**Densities of states near the Fermi level of crystals of four elements**

We calculated the densities of states near the Fermi level of 18 crystals of four elements with LAK. The runs were done in VASP. The table shows the results. Before these calculations, the structures were relaxed with LDA. Mean atomic mass is fixed by the formula. It is not an output of the calculations.

| crystal | structure | DOS within 0.2 eV of the Fermi level (states/eV per atom) | mean atomic mass (u) |
|---|---|---|---|
| PdPt3Si3Ge | Pm | 0.216 | 106 |
| Ta2GeSnC2 | P3m1 | 0.467 | 96 |
| CdPbPF | P-6m2 | 0.202 | 92 |
| CdHgPF | P-6m2 | 0.120 | 91 |
| CoNiPd2Ge4 | Pm | 0.276 | 78 |
| Mg2PbPBr3 | P4/mmm | 0.073 | 75 |
| Zr2Ni2SiGe3 | Pm | 0.284 | 68 |
| Ni2PdPtSi4 | Pm | 0.293 | 66 |
| Mg2SnPBr3 | P4/mmm | 0.111 | 63 |
| Sr2LaHfO6 | Fm-3m | 0.599 | 59 |
| RbInCuN2 | P-4m2 | 0.136 | 58 |
| Sr2NbPbO6 | P4/mmm | 0.085 | 57 |
| ZrTiMo2Si4 | Pmm2 | 0.436 | 55 |
| ZnCo6GeC2 | P4/mmm | 0.568 | 52 |
| Sr2NbSnO6 | P4/mmm | 0.334 | 48 |
| ZnCr6GeC2 | P4/mmm | 0.939 | 47 |
| Si2GeSnC2 | P3m1 | 0.087 | 45 |
| Sr2TiNbO6 | P4/mmm | 0.188 | 41 |

The density of states near the Fermi level is highest for ZnCr6GeC2 (0.939 states/eV per atom) and lowest for Mg2PbPBr3 (0.073 states/eV per atom). The density of states near the Fermi level and the mean atomic mass show no clear relation in this table. Mean density of states near the Fermi level of the 4 crystals that contain carbon: 0.515 states/eV per atom. Mean density of states near the Fermi level of the others: 0.239 states/eV per atom. The results say nothing about whether each crystal can be made. Some of them exist only on paper.